The table lists the effective hole mass and minimum direct gap of 6 crystals that contain yttrium, calculated with rSCAN in VASP 6.6.1. These calculations start from structures that had already been relaxed with PBE. The mean atomic mass is not a calculated result but follows directly from the formula.

| crystal | structure | hole mass (mₑ) | minimum direct gap (eV) | mean atomic mass (u) |
|---|---|---|---|---|
| Y2Se2S | P-6m2 | 0.32 | 1.947 | 73.6 |
| YSc2In2N5 | R3m | 0.44 | 1.577 | 47.8 |
| Y3Al2InN6 | P3m1 | 0.52 | 1.533 | 43.3 |
| LaYGa2O6 | P4/mmm | 0.88 | 3.604 | 46.3 |
| YScO3 | P3m1 | 0.96 | 4.362 | 36.4 |
| YAl3O6 | Pm | 2.72 | 4.212 | 26.6 |

The effective hole mass ranges from 0.32 mₑ for Y2Se2S to 2.72 mₑ for YAl3O6. On the whole, the mean atomic mass tends to be lower where the effective hole mass is larger. LaYGa2O6 and Y3Al2InN6 run against this trend. The effective hole mass of LaYGa2O6 is larger (0.88 mₑ versus 0.52 mₑ), while its mean atomic mass is higher (46.3 u versus 43.3 u). Splitting the table, the 3 crystals that contain oxygen give a mean effective hole mass of 1.52 mₑ, while the others give 0.43 mₑ.